### Crystals of three elements: densities of states at the Fermi level

Here we look at 8 crystals of three elements. Their densities of states at the Fermi level were calculated with revPBE, using SIESTA 5.4.2, and are collected in the table. The structures were not relaxed with the same method: that step was done earlier with PBE. No calculation is needed for the mean atomic mass, which is determined by the formula alone.

```
crystal           mean atomic mass (u)  DOS at the Fermi level (states/eV per atom)
HfWN2 (P-3m1)                    97.59                                          0.2
Co3Ni2Pd5 (Cmmm)                 82.63                                          1.5
Co3Ni2Ru5 (Cmmm)                 79.95                                          1.2
HfRuN2 (P-3m1)                   76.89                                          0.7
HfMoN2 (P-3m1)                   75.61                                          0.2
HfVN2 (P-3m1)                    64.36                                          0.4
HfTiN2 (P-3m1)                   63.59                                          0.4
Fe5Co3Ni2 (Cmmm)                 57.34                                          1.1
```

Knowing the density of states at the Fermi level of a crystal here tells us little about its mean atomic mass. The 3 crystals that contain nickel have a mean density of states at the Fermi level of 1.3 states/eV per atom. The others have a mean of 0.4 states/eV per atom.